**Calculated density and maximum zone-centre phonon frequency without LO shift for a set of crystals that contain oxygen**

I calculated the density and maximum zone-centre phonon frequency without LO shift of 12 crystals that contain oxygen with MACE-MPA-0 in MACE 0.3.16. The results are in the table. The mean atomic mass in the table is not a calculated result. It follows from the formula.

| crystal | density (g/cm³) | mean atomic mass (u) | max. phonon at Γ, no LO shift (cm⁻¹) |
|---|---|---|---|
| Li2ScInO4 (P-3m1) | 3.671 | 30 | 856 |
| BaTi2SnO6 (Pmm2) | 4.877 | 45 | 809 |
| Mg3ZnSi2O8 (R-3m) | 3.880 | 23 | 774 |
| LiGeNO (Pca2_1) | 4.005 | 27 | 756 |
| Sr2SbPO6 (Fm-3m) | 5.460 | 42 | 746 |
| Pb2SbPO6 (Fm-3m) | 8.399 | 66 | 740 |
| BaZrGa2O6 (R32) | 6.358 | 46 | 692 |
| NaLiLa2Sn4O12 (Pm) | 6.159 | 49 | 676 |
| SrTaZnO4 (I4mm) | 6.516 | 57 | 636 |
| CeLu2YO6 (R32) | 7.826 | 67 | 610 |
| NbBiO4 (P-4m2) | 8.041 | 61 | 589 |
| InSb3Se2O4 (Amm2) | 6.808 | 70 | 474 |

Li2ScInO4 has the highest maximum zone-centre phonon frequency without LO shift in the table (856 cm⁻¹). The lowest maximum zone-centre phonon frequency without LO shift belongs to InSb3Se2O4 (474 cm⁻¹). There is a tendency for the maximum zone-centre phonon frequency without LO shift to be lower in crystals whose mean atomic mass is higher. Li2ScInO4 and Mg3ZnSi2O8 go against this. The mean atomic mass of Li2ScInO4 is higher (30 u against 23 u), but its maximum zone-centre phonon frequency without LO shift is higher (856 cm⁻¹ against 774 cm⁻¹).

The calculations do not establish that all of these crystals can be made. A few of them exist only on paper.